## Crystals that contain scandium: calculated mean nearest-neighbour distance, density and effective electron mass

Here we compare 11 crystals that contain scandium in terms of their mean nearest-neighbour distance, density and effective electron mass. The values were computed with SCAN, using VASP 6.6.1.

| crystal | structure | mean nearest-neighbour distance (Å) | density (g/cm³) | electron mass (mₑ) |
|---|---|---|---|---|
| Sc2O3 | Pbcn | 2.07 | 4.043 | 1.413 |
| Sc2CdS4 | I-4 | 2.46 | 2.959 | 1.380 |
| Sc3InO6 | Pc | 2.08 | 4.954 | 0.595 |
| ScAuGe | half-Heusler | 2.68 | 8.794 | 0.673 |
| Sc3Al3Ga2N8 | Pm | 1.93 | 4.040 | 0.306 |
| Sc4Au4Ge3Sn | P-43m | 2.69 | 8.854 | 0.636 |
| ScAuTe2 | R-3m | 2.62 | 6.381 | 0.252 |
| ScIn3O6 | Pc | 2.12 | 6.669 | 0.275 |
| Sc4Au4GeSn3 | P-43m | 2.74 | 9.013 | 0.575 |
| ScInN2 | P-4m2 | 2.12 | 5.184 | 0.275 |
| LuScAl2Se6 | P2_1/c | 2.49 | 5.363 | 1.271 |

The density is highest for Sc4Au4GeSn3 (9.013 g/cm³) and lowest for Sc2CdS4 (2.959 g/cm³). As a rule, crystals with a larger mean nearest-neighbour distance also tend to have a higher density, though the tendency is not strict. Compare Sc2CdS4 with Sc3InO6. Although Sc2CdS4 has the larger mean nearest-neighbour distance (2.46 Å versus 2.08 Å), its density of 2.959 g/cm³ is lower than that of Sc3InO6, which is 4.954 g/cm³. Averaged over the 3 crystals that contain germanium, the density is 8.887 g/cm³, compared with 4.949 g/cm³ for the remaining ones.